**Crystals that contain cadmium compared by densities of states near the Fermi level**

We calculate the densities of states near the Fermi level of 12 crystals that contain cadmium. We use PBEsol and run the calculations in FLEUR. The table below shows the results. No calculation gives the mean atomic mass. We take it from the formula.

```
crystal     structure  DOS within 0.2 eV of the Fermi level (states/eV per atom)  mean atomic mass (u)
Cd2TeSe          R-3m                                                      0.307                107.85
Ti3CdC          Pm-3m                                                      0.712                 53.60
Cd3SnO          Pm-3m                                                      0.396                 94.39
Cd5Te4Se       I4/mmm                                                      0.387                115.14
CdPbTe2          R-3m                                                      0.127                143.70
ZnCdSn2O4      P4/mmm                                                      0.177                 59.90
ZrCdSeO2       P4/mmm                                                      0.218                 62.92
Sc6CdB2Sb      P4/mmm                                                      0.747                 52.55
Ti3CdN          Pm-3m                                                      0.815                 54.00
Zn4CdAu2Pt       R-3m                                                      0.265                120.37
V3CdN           Pm-3m                                                      1.426                 55.85
ZnCd2Pt        P4/mmm                                                      0.368                121.32
```

The table shows a trend. The mean atomic mass is usually lower in crystals whose density of states near the Fermi level is higher. An exception is Cd5Te4Se against ZnCdSn2O4. Its density of states near the Fermi level is higher (0.387 states/eV per atom against 0.177 states/eV per atom), yet its mean atomic mass is higher (115.14 u against 59.90 u).